Using tblite 0.8.0 at the GFN1-xTB level, we computed the mean nearest-neighbour distance and density of 17 crystals of four elements. The table collects these results. Mind that the mean atomic mass was not calculated in the same sense as the other columns: it is fixed by the chemical formula.

```
crystal      structure  mean atomic mass (u)  mean nearest-neighbour distance (Å)  density (g/cm³)
ZnPb3Te2Se2        R3m                 137.5                                2.900            8.454
CdCuAgI4           I-4                 113.1                                2.723            5.309
In4SbAs2P         Pmm2                  95.2                                2.629            5.445
In4SbAsP2        P-42m                  89.7                                2.623            5.200
AlGaIn2As4        Pmm2                  78.3                                2.492            5.302
WMoSe2S2         P-6m2                  83.6                                2.487            7.628
AlGa2InAs4        P3m1                  72.6                                2.468            5.060
Al2Ga2InAs5      I-4m2                  68.3                                2.458            4.846
NbMo3Se2S6          Pm                  60.9                                2.458            5.731
Al2Ga2SbAs3       Amm2                  67.5                                2.454            4.688
AlGa4As4P         Imm2                  63.7                                2.447            4.547
AlGa2InP4         P222                  50.6                                2.425            3.668
Al3In2As4P        Imm2                  64.1                                2.422            4.567
AlIn2BAs4         P3m1                  70.9                                2.357            5.400
Si4Ge2PbC3        P3m1                  50.1                                2.106            5.177
TiSi4GeN8        F-43m                  24.6                                1.911            4.385
AlB3PN3           P3m1                  16.6                                1.702            3.183
```

The density is highest for ZnPb3Te2Se2, at 8.454 g/cm³, and lowest for AlB3PN3, at 3.183 g/cm³. Crystals with a higher mean atomic mass mostly have a higher density as well, although this is a tendency rather than a strict rule. Compare AlGa2InAs4 with NbMo3Se2S6. Although AlGa2InAs4 has the higher mean atomic mass of the two (72.6 u against 60.9 u), its density of 5.060 g/cm³ is lower than the 5.731 g/cm³ of NbMo3Se2S6. AlGa2InAs4 ends up less dense than NbMo3Se2S6 even with the heavier atoms. The volume per atom settles it: 23.8 Å³ for AlGa2InAs4 against 17.7 Å³ for NbMo3Se2S6. Since density is just mean atomic mass divided by volume per atom, that difference in volume is the whole reason. Averaged over the 3 crystals that contain selenium, the density is 7.271 g/cm³. For the remaining crystals the average is 4.770 g/cm³.